Table of density of states near the Fermi level and Fermi velocity for crystals that contain palladium

Here we look at 17 crystals that contain palladium. The table shows their density of states near the Fermi level and Fermi velocity. We calculated these values with PW91, using FLEUR MaX-R8.1. Keep in mind how the structures were prepared. They were relaxed earlier with PBEsol. The mean atomic mass is not a calculated result. It follows directly from the chemical formula.

| crystal | structure | DOS within 0.2 eV of the Fermi level (states/eV per atom) | mean atomic mass (u) | mean Fermi velocity (×10⁵ m/s) |
|---|---|---|---|---|
| PdPt3 | R-3m | 1.8 | 172.91 | 3.71 |
| CdAuPdPt | P2/m | 0.5 | 152.72 | 5.94 |
| PdIr | R-3m | 1.2 | 149.32 | 4.12 |
| InAuPd2 | P3m1 | 0.5 | 131.16 | 5.44 |
| ZnPdRuPb | P4mm | 0.4 | 120.02 | 4.84 |
| PdSb | NiAs type | 0.5 | 114.09 | 7.67 |
| PdRu3 | Cu3Au type | 1.2 | 102.41 | 5.20 |
| CuPd2Sb | P-6m2 | 0.5 | 99.54 | 6.62 |
| CuPd2Sn | P-6m2 | 0.4 | 98.77 | 6.33 |
| InCuPd2 | P-6m2 | 0.2 | 97.80 | 5.31 |
| LaPd2Si | R-3m | 0.5 | 94.96 | 5.71 |
| FePd | R-3m | 0.8 | 81.13 | 3.98 |
| Fe2Pd | I4/mmm | 0.8 | 72.70 | 3.52 |
| LiGaPd2 | Heusler | 0.4 | 72.38 | 6.40 |
| Co3Pd | R-3m | 1.1 | 70.80 | 2.96 |
| Ni3Pd | R-3m | 1.6 | 70.62 | 2.63 |
| AlPd | CsCl type | 0.3 | 66.70 | 9.99 |

There is a tendency in the table. Crystals with a higher density of states near the Fermi level generally show a lower Fermi velocity. It holds for most crystals, but not necessarily for all. Here is one exception. The density of states near the Fermi level of PdSb is 0.5 states/eV per atom, and that of InCuPd2 is 0.2 states/eV per atom. So PdSb has the higher density of states near the Fermi level. But the Fermi velocity of PdSb is higher: 7.67 ×10⁵ m/s, compared with 5.31 ×10⁵ m/s for InCuPd2.

The same kind of exception appears with CdAuPdPt and ZnPdRuPb. With 0.5 states/eV per atom, CdAuPdPt has the higher density of states near the Fermi level of the two, since ZnPdRuPb has 0.4 states/eV per atom. Its Fermi velocity, however, is higher. It is 5.94 ×10⁵ m/s for CdAuPdPt and 4.84 ×10⁵ m/s for ZnPdRuPb. Let us start with the Fermi velocity. AlPd has the highest Fermi velocity in the table, at 9.99 ×10⁵ m/s. Ni3Pd has the lowest, at 2.63 ×10⁵ m/s.